Data: transverse speed of sound, Young's modulus and volume per atom of crystals of four elements

The following 10 crystals of four elements are listed with their transverse speed of sound, Young's modulus and volume per atom, as calculated in UPET with PET-OMat-S.

| crystal | structure | transverse speed of sound (km/s) | Young's modulus (GPa) | volume per atom (Å³) |
|---|---|---|---|---|
| Hg4TeSeS2 | Pmm2 | 1.247 | 31.48 | 30.29 |
| InNiAgPd | P3m1 | 1.643 | 71.92 | 16.71 |
| LiLaGeP2 | Pmmm | 2.423 | 73.37 | 19.43 |
| Mn2Al4NiHg | Pmmm | 2.611 | 124.58 | 14.33 |
| Co2NiCu11Pt2 | I4/mmm | 2.299 | 153.31 | 12.19 |
| Ti2Pt2SiGe | P-4m2 | 2.617 | 168.12 | 17.48 |
| K2RuMoO6 | P4/mmm | 4.460 | 248.19 | 12.24 |
| Hf2TiVO8 | Pmmm | 3.857 | 267.52 | 11.62 |
| V3Ga2WC2 | P3m1 | 3.722 | 285.26 | 12.39 |
| YAl10InN12 | P-1 | 5.686 | 371.91 | 9.42 |

The Young's modulus of YAl10InN12, 371.91 GPa, is the highest in the table. That of Hg4TeSeS2, 31.48 GPa, is the lowest. Crystals with a higher transverse speed of sound mostly have a higher Young's modulus as well. K2RuMoO6 and V3Ga2WC2 depart from this. The transverse speed of sound of K2RuMoO6 is higher (4.460 km/s against 3.722 km/s), but its Young's modulus is lower (248.19 GPa against 285.26 GPa).